## Results for single layers: work function and mean nearest-neighbour distance

Here we look at 9 single layers. For each one the table gives work function and mean nearest-neighbour distance, calculated with PBE using Quantum ESPRESSO 7.5.

| crystal | work function (eV) | mean nearest-neighbour distance (Å) |
|---|---|---|
| VMoS4 | 5.96 | 2.37 |
| ReSnS4 | 5.53 | 2.43 |
| HfNbSe4 | 4.99 | 2.64 |
| Ta2NiSe5 | 4.95 | 2.48 |
| Zr2HfTiTe8 | 4.85 | 2.85 |
| VRhSn2Te6 | 4.80 | 2.74 |
| Si | 4.59 | 2.25 |
| Fe2SeS | 4.59 | 2.20 |
| ReMoSe4 | 4.29 | 2.52 |

For the work function, the two ends of the range are VMoS4 and ReMoSe4. VMoS4 sits at the top with 5.96 eV, and ReMoSe4 sits at the bottom with 4.29 eV. We find no clear trend connecting work function and mean nearest-neighbour distance for these crystals. Of the crystals in the table, 3 contain sulfur. These have a mean work function of 5.36 eV. The other crystals have a mean of 4.75 eV.